### Calculated volume per atom, lattice parameter b and density of crystals of space group P-1 that contain oxygen

The table below lists the volume per atom, lattice parameter b and density of 9 crystals of space group P-1 that contain oxygen, calculated with PET-MAD-S 1.6 in UPET 0.3.1. Whether all of these crystals can be made is not something these calculations answer. Some of them exist only on paper.

| crystal | volume per atom (Å³) | b (Å) | density (g/cm³) |
|---|---|---|---|
| LuTa4AgO12 | 13.5 | 6.98 | 8.2 |
| HfWSiGeO8 | 10.1 | 5.41 | 8.1 |
| HfSiGePbO8 | 10.8 | 5.52 | 7.8 |
| La4LuSc3O12 | 13.5 | 5.84 | 6.5 |
| LuAgAs4O12 | 13.9 | 6.51 | 5.1 |
| LuNb4AgO12 | 17.3 | 7.27 | 4.5 |
| LiGaMo2O8 | 13.0 | 7.12 | 4.2 |
| LuV4AgO12 | 14.9 | 7.10 | 4.2 |
| NaNbH3O | 11.5 | 5.18 | 3.3 |

As a rule, the lattice parameter b tends to be larger where the volume per atom is larger. An example that does not fit is LuAgAs4O12, whose volume per atom (13.9 Å³) is larger than that of LiGaMo2O8 (13.0 Å³), although its lattice parameter b (6.51 Å) is smaller than that of LiGaMo2O8 (7.12 Å).